Below are 14 films with (100) faces. For each one, GPAW calculations at the PBE level give the electron affinity, ionisation energy and band gap shown. The structures come from an earlier relaxation with PBEsol, not with the method used here.

\begin{tabular}{lrrrrr}
\hline
crystal & crystal structure & film & electron affinity (eV) & ionisation energy (eV) & band gap (eV) \\
\hline
OsSbSe(100) & P2\_1/c & 11.7 Å & 4.52 & 4.68 & 0.161 \\
Si3Ge2C(100) & I-4m2 & 3.6 Å & 4.08 & 4.27 & 0.185 \\
AlGa2P3(100) & Imm2 & 5.8 Å & 5.00 & 5.45 & 0.445 \\
Te8Se(100) & C2 & 14.8 Å & 4.15 & 4.68 & 0.528 \\
ZrSe2(100) & Pca2\_1 & 6.7 Å & 3.34 & 4.11 & 0.772 \\
SnO2(100) & – & 11 Å, O at the surface & 6.39 & 7.24 & 0.841 \\
GaIn2As3(100) & I-4m2 & 8.4 Å & 3.98 & 4.84 & 0.867 \\
Al4GaAs5(100) & Imm2 & 8.0 Å & 4.15 & 5.28 & 1.131 \\
Cd5SeS4(100) & Imm2 & 4.2 Å & 3.63 & 5.89 & 2.261 \\
Ta2O5(100) & Pmmn & 7.7 Å & 4.03 & 6.42 & 2.387 \\
LiCuBr2(100) & Pmn2\_1 & 4.0 Å & 2.74 & 5.29 & 2.552 \\
LiZnPS4(100) & I-4 & 14.3 Å & 3.44 & 6.06 & 2.616 \\
ZrO2(100) & Pca2\_1 & 7.9 Å & 3.87 & 7.30 & 3.434 \\
CsScF4(100) & I-4m2 & 12.2 Å & 2.25 & 7.74 & 5.488 \\
\hline
\end{tabular}

Sort the table by electron affinity, and the band gap mostly decreases along it. Compare Ta2O5(100) and ZrSe2(100): the electron affinity is 4.03 eV for Ta2O5(100) and 3.34 eV for ZrSe2(100), while the band gap is 2.387 eV and 0.772 eV. So Ta2O5(100) has the larger electron affinity but a larger band gap. The mean electron affinity is 4.76 eV for the 3 crystals that contain oxygen and 3.75 eV for the rest.